This table covers 6 crystals that contain osmium. Their Grüneisen parameter and elastic constant C33 were calculated in UPET 0.3.1 at the PET-OMAD-S level. Mean atomic masses come from the chemical formulas, not from the calculations.

\begin{tabular}{lrrrr}
\hline
crystal & structure & mean atomic mass (u) & Grüneisen parameter at 300 K & C33 (GPa) \\
\hline
LaOs2Si2 & I4/mmm & 115.11 & 1.4 & 183 \\
LiOsO3 & R3c & 49.03 & 1.1 & 238 \\
Al2Os & I4/mmm & 81.40 & 1.7 & 305 \\
ScOs2 & P6\_3/mmc & 141.81 & 1.9 & 314 \\
ZrOs2 & P6\_3/mmc & 157.23 & 2.0 & 357 \\
OsB2 & P6\_3/mmc & 70.62 & 1.3 & 792 \\
\hline
\end{tabular}

In this set, the Grüneisen parameter is largest for ZrOs2 (2.0) and smallest for LiOsO3 (1.1). Looking across the table, mean atomic mass and Grüneisen parameter mostly move together, a higher mean atomic mass usually meaning a larger Grüneisen parameter. Compare LaOs2Si2 and Al2Os: LaOs2Si2 has the higher mean atomic mass, 115.11 u against 81.40 u, yet its Grüneisen parameter of 1.4 is smaller than the 1.7 found for Al2Os.